**Longitudinal speed of sound, mean nearest-neighbour distance, density and Poisson's ratio across a set of crystals of three elements**

We start from 21 crystals of three elements. For each of them the table gives the longitudinal speed of sound, mean nearest-neighbour distance, density and Poisson's ratio, calculated at the r2SCAN level with VASP.

| crystal | structure | longitudinal speed of sound (km/s) | mean nearest-neighbour distance (Å) | density (g/cm³) | Poisson's ratio |
|---|---|---|---|---|---|
| Al2AsP | Pmn2_1 | 6.957 | 2.391 | 3.067 | 0.26 |
| KMnF3 | cubic perovskite | 5.820 | 2.265 | 3.424 | 0.32 |
| K2NiAs2 | Cmcm | 3.454 | 2.728 | 3.609 | 0.26 |
| Cs2ReCl6 | Fm-3m | 2.402 | 2.661 | 3.970 | 0.27 |
| K2ReBr6 | Fm-3m | 2.448 | 2.781 | 4.327 | 0.28 |
| Sn4S7O | R3m | 4.627 | 2.430 | 4.413 | 0.24 |
| LaMg2Ag | Heusler | 3.671 | 3.132 | 5.185 | 0.34 |
| InBAs2 | P-4m2 | 5.141 | 2.284 | 5.622 | 0.25 |
| Sn2SbBr | P-6m2 | 3.128 | 3.133 | 5.682 | 0.32 |
| Al3GaFe2 | C2 | 7.077 | 2.482 | 5.796 | 0.25 |
| TiNbC2 | P4/mmm | 9.578 | 2.211 | 6.304 | 0.20 |
| CdPbAs2 | I-42d | 3.442 | 2.677 | 6.488 | 0.31 |
| Zr2CN | Pmmn | 8.446 | 2.307 | 6.888 | 0.20 |
| CdSnAs2 | R-3m | 4.017 | 2.828 | 6.931 | 0.32 |
| Pb6SeS5 | P-3m1 | 3.622 | 2.998 | 7.566 | 0.26 |
| Al4RhRu3 | Im-3m | 6.849 | 2.583 | 8.042 | 0.27 |
| TaInO4 | P2/c | 5.969 | 1.967 | 8.190 | 0.32 |
| YPdBi | half-Heusler | 3.967 | 2.897 | 8.964 | 0.29 |
| VNi4Mo | Pmmm | 6.359 | 2.496 | 9.097 | 0.33 |
| AlRu2Mo | Heusler | 6.386 | 2.634 | 9.588 | 0.34 |
| FeRu2Sn | Heusler | 5.792 | 2.680 | 10.549 | 0.30 |

In most cases, the crystal with the higher longitudinal speed of sound has the smaller mean nearest-neighbour distance. LaMg2Ag and Cs2ReCl6 go against this. The longitudinal speed of sound is higher for LaMg2Ag (3.671 km/s) than for Cs2ReCl6 (2.402 km/s), whereas the mean nearest-neighbour distance of LaMg2Ag, 3.132 Å, is larger than that of Cs2ReCl6, 2.661 Å. The longitudinal speed of sound is highest for TiNbC2, at 9.578 km/s, and lowest for Cs2ReCl6, at 2.402 km/s.